### Ionisation energy, electron affinity and band gap of films that contain oxygen

The following table summarizes the ionisation energy, electron affinity and band gap of 13 films that contain oxygen, as calculated with VASP 6.6.1 at the HSE03 level. The crystal structures had been relaxed beforehand with PBEsol.

```
crystal	crystal structure	film	ionisation energy (eV)	electron affinity (eV)	band gap (eV)
HfTiO4(100)	I-4m2	3.9 Å	8.11	3.028	5.1
ZrTiO4(100)	I-4m2	3.9 Å	8.08	3.062	5.0
MgTiO3(0001)	R-3	18.5 Å	6.87	1.881	5.0
ZrHfO4(001)	P2_1/c	10.7 Å	7.45	2.603	4.9
La2Si3N4O3(100)	P-42_1m	3.9 Å	5.10	1.638	3.5
SnSiO4(100)	P-42_1m	8.9 Å	8.78	5.337	3.4
SrO(001)	–	13 Å, Sr at the surface	4.40	1.132	3.3
MgZn3O4(11-20)	P3m1	8.1 Å	6.82	3.751	3.1
Bi2SO2(100)	I4/mmm	3.8 Å	5.42	3.096	2.3
CdO(11-20)	wurtzite	3.6 Å	6.79	4.472	2.3
LaCuSeO(100)	P4/nmm	4.0 Å	4.47	2.571	1.9
Cu2O(111)	Pn-3m	9.8 Å	5.54	3.892	1.6
HfWO4(100)	P2_1	9.8 Å	4.94	4.257	0.7
```

Of all entries, SnSiO4(100) shows the highest ionisation energy (8.78 eV) and SrO(001) the lowest (4.40 eV). Crystals with a larger band gap tend to have a higher ionisation energy as well.

An exception is found for SrO(001) and Cu2O(111). The band gap of SrO(001) is larger (3.3 eV against 1.6 eV), yet its ionisation energy is lower (4.40 eV against 5.54 eV). A mean ionisation energy of 7.69 eV is obtained for the 3 crystals that contain titanium, and one of 5.97 eV for the remaining crystals.